Results for crystals that contain niobium: density and volume per atom

The table lists the density and volume per atom of 7 crystals that contain niobium, calculated with r2SCAN in VASP. The mean atomic mass was not calculated but followed directly from the formula of each crystal.

\begin{tabular}{lrrr}
\hline
crystal & density (g/cm³) & mean atomic mass (u) & volume per atom (Å³) \\
\hline
Nb3VN4 (R-3m) & 7.83 & 48 & 10.2 \\
LaNbO4 (I4\_1/a) & 5.80 & 49 & 14.1 \\
Cs2TaNbO6 (Fm-3m) & 7.55 & 64 & 14.0 \\
HfTa2Nb4N7 (Cm) & 10.84 & 72 & 11.1 \\
TaNb3As2P2 (C2) & 8.35 & 84 & 16.7 \\
Ta2Nb2AsP3 (Pmm2) & 9.15 & 89 & 16.2 \\
Nb6SiPb (Pm-3) & 9.07 & 99 & 18.1 \\
\hline
\end{tabular}

The largest volume per atom in the set belonged to Nb6SiPb, at 18.1 Å³, while Nb3VN4 had the smallest volume per atom, at 10.2 Å³. The volume per atom tended to be larger where the mean atomic mass was higher, with some exceptions. An exception was HfTa2Nb4N7, whose mean atomic mass of 72 u exceeded the 49 u of LaNbO4, while its volume per atom of 11.1 Å³ was smaller than the 14.1 Å³ of LaNbO4.